# Table of crystals that contain nitrogen with their minimum direct gap, bulk modulus and shear modulus

This covers 6 crystals that contain nitrogen. The minimum direct gap, bulk modulus and shear modulus in the table were all obtained from r2SCAN+SOC calculations in the unnamed plane-wave code.

<table>
<tr><th>crystal</th><th>structure</th><th>minimum direct gap (eV)</th><th>bulk modulus (GPa)</th><th>shear modulus (GPa)</th></tr>
<tr><td>Sr3BiN</td><td>Pm-3m</td><td>0.384</td><td>47.3</td><td>39.7</td></tr>
<tr><td>GaIn3N4</td><td>Pm</td><td>0.345</td><td>150.5</td><td>65.7</td></tr>
<tr><td>AlIn3N4</td><td>Pm</td><td>0.732</td><td>154.4</td><td>68.7</td></tr>
<tr><td>SrTaNO2</td><td>Pmc2_1</td><td>1.581</td><td>166.3</td><td>96.6</td></tr>
<tr><td>InN</td><td>rock salt</td><td>1.248</td><td>185.8</td><td>109.6</td></tr>
<tr><td>SrTaNO2</td><td>C2/m</td><td>1.390</td><td>192.3</td><td>110.6</td></tr>
</table>

The minimum direct gap ranges from 0.345 eV for GaIn3N4 up to 1.581 eV for SrTaNO2 (Pmc2_1). Crystals with a larger minimum direct gap mostly have a higher bulk modulus as well, though not in every case. Sr3BiN and GaIn3N4 go against it. The minimum direct gap of Sr3BiN is larger than that of GaIn3N4 (0.384 eV and 0.345 eV), but the bulk modulus of Sr3BiN is lower: 47.3 GPa compared with 150.5 GPa.